# Results for the Debye temperature, mean nearest-neighbour distance and band gap of crystals of space group P-43m

Using VASP and PBEsol, we determined the Debye temperature, mean nearest-neighbour distance and band gap of 10 crystals of space group P-43m. The table summarizes these results. Unlike the other columns, the mean atomic mass was derived from the formula rather than calculated.

```
crystal      elastic Debye temperature (K)  mean atomic mass (u)  mean nearest-neighbour distance (Å)  band gap (eV)
Zn4SO3                                 377                  42.7                                2.036           0.36
Ti4Ni4Si3Ge                            566                  48.6                                2.387           0.73
HfTi3Ni4Si4                            532                  55.8                                2.397           0.74
Zn3HgS4                                278                  65.6                                2.357           1.25
MgZn3Se4                               261                  67.0                                2.463           1.47
Mg3ZnTe4                               190                  81.1                                2.702           1.84
Mg3Ag2Te4                              159                  88.8                                2.792           0.82
ZnHg3S4                                193                  99.4                                2.416           0.00
Hf4Ni4GeSn3                            358                 114.8                                2.570           0.42
Hg4Se3S                                149                 133.9                                2.600           0.00
```

The highest Debye temperature in the table was found for Ti4Ni4Si3Ge, at 566 K, and the lowest for Hg4Se3S, at 149 K. The data showed a general tendency for the mean nearest-neighbour distance to be smaller where the Debye temperature was higher.

One deviation concerned Ti4Ni4Si3Ge and Zn4SO3. Although Ti4Ni4Si3Ge had the higher Debye temperature, with 566 K against 377 K, its mean nearest-neighbour distance (2.387 Å) was larger than that of Zn4SO3 (2.036 Å). The trend was likewise not followed by HfTi3Ni4Si4 relative to Zn3HgS4. The Debye temperature was 532 K for HfTi3Ni4Si4 and 278 K for Zn3HgS4, while the mean nearest-neighbour distance was 2.397 Å for HfTi3Ni4Si4 and 2.357 Å for Zn3HgS4, so a higher Debye temperature was paired with a mean nearest-neighbour distance that was larger. A mean Debye temperature of 485 K was found for the 3 crystals that contain nickel, and one of 230 K for the rest.

As is common for PBEsol, the calculated band gaps were expected to fall below measured values.